**Computed surface energy and maximum atomic spin moment for films that contain titanium**

The table lists the surface energy and maximum atomic spin moment of 8 films that contain titanium, which we calculate with PBEsol in Quantum ESPRESSO 7.5.

\begin{tabular}{lrrrr}
\hline
crystal & crystal structure & film & surface energy (J/m²) & max. spin moment of an atom (μB) \\
\hline
Ti3CrCN3(010) & Cm & 4.5 Å & 3.040 & 1.15 \\
Ti2V2CN(100) & C2/m & 6.8 Å & 2.722 & 0.67 \\
TiAu2(110) & I4/mmm & 7.2 Å & 1.445 & 0.00 \\
TiTaO4(010) & Cmmm & 10.1 Å & 0.603 & 0.38 \\
TiCrSe2(11-20) & P-3m1 & 7.1 Å & 0.736 & 3.35 \\
TiCr2S4(001) & C2/m & 15.8 Å & 0.434 & 2.33 \\
Ti2CrN3(001) & Immm & 13.2 Å & 2.792 & 1.84 \\
TiAlO3(11-20) & R3c & 7.4 Å & 1.540 & 0.65 \\
\hline
\end{tabular}

- No consistent trend links the maximum atomic spin moment to the surface energy among the crystals listed.
- Separating the 4 crystals that contain chromium from the rest gives mean values of maximum atomic spin moment of 2.17 μB and 0.43 μB, respectively.
- The maximum atomic spin moment ranges from 0.00 μB for TiAu2(110) to 3.35 μB for TiCrSe2(11-20).